**A comparison of crystals of space group C2/m by net spin moment per atom and density of states near the Fermi level**

The table below lists the net spin moment per atom and density of states near the Fermi level of 10 crystals of space group C2/m, all of which I calculated with PBEsol in SIESTA. The crystal structures used here had already been relaxed with PBE.

| crystal | net moment per atom (μB) | DOS within 0.2 eV of the Fermi level (states/eV per atom) |
|---|---|---|
| AlCo | 0.1 | 0.775 |
| Ni3Pd2 | 0.5 | 1.686 |
| MnFe6 | 2.0 | 1.003 |
| Sr2RuSnO6 | 0.2 | 0.487 |
| Na2CoRuO4 | 0.6 | 0.690 |
| Co3Ru | 1.0 | 1.678 |
| Fe4Ni3Pt | 1.7 | 0.641 |
| MnCo3 | 1.4 | 1.702 |
| Co4CuRu | 1.0 | 1.278 |
| NiPt | 0.6 | 1.528 |

I could not find any clear relation between the net spin moment per atom and the density of states near the Fermi level in this table. Of all the crystals in the table, MnFe6 has the largest net spin moment per atom (2.0 μB) and AlCo the smallest (0.1 μB).